Table of transverse speed of sound, mean nearest-neighbour distance and lattice parameter c for crystals of space group R-3m that contain arsenic

The transverse speed of sound, mean nearest-neighbour distance and lattice parameter c of 13 crystals of space group R-3m that contain arsenic are collected here. Each value is the result of a calculation with PBEsol in the unnamed plane-wave code.

| crystal | transverse speed of sound (km/s) | mean nearest-neighbour distance (Å) | c (Å) |
|---|---|---|---|
| Sc2AsO | 3.7 | 2.40 | 17.333 |
| Ti2AsC | 2.8 | 2.27 | 17.966 |
| Al2AsP | 3.5 | 2.55 | 18.083 |
| KAsO2 | 3.4 | 2.33 | 18.185 |
| Sc2AsS | 3.8 | 2.63 | 18.292 |
| Sc2AsSe | 3.3 | 2.68 | 18.810 |
| LiAsSe2 | 2.5 | 2.70 | 19.039 |
| In2AsP | 2.2 | 2.76 | 19.428 |
| NaAsSe2 | 2.4 | 2.77 | 20.832 |
| BaHfAs2 | 2.3 | 2.85 | 21.954 |
| MgSn2As2 | 2.2 | 2.77 | 25.109 |
| Na4HgAs2 | 1.7 | 2.77 | 26.133 |
| K4CdAs2 | 1.7 | 2.97 | 27.601 |

The lattice parameter c mostly runs against the transverse speed of sound. A higher transverse speed of sound usually comes with a smaller lattice parameter c. Not every crystal fits. Sc2AsS has the higher transverse speed of sound (3.8 km/s, against 2.8 km/s for Ti2AsC) but the larger lattice parameter c (18.292 Å, against 17.966 Å).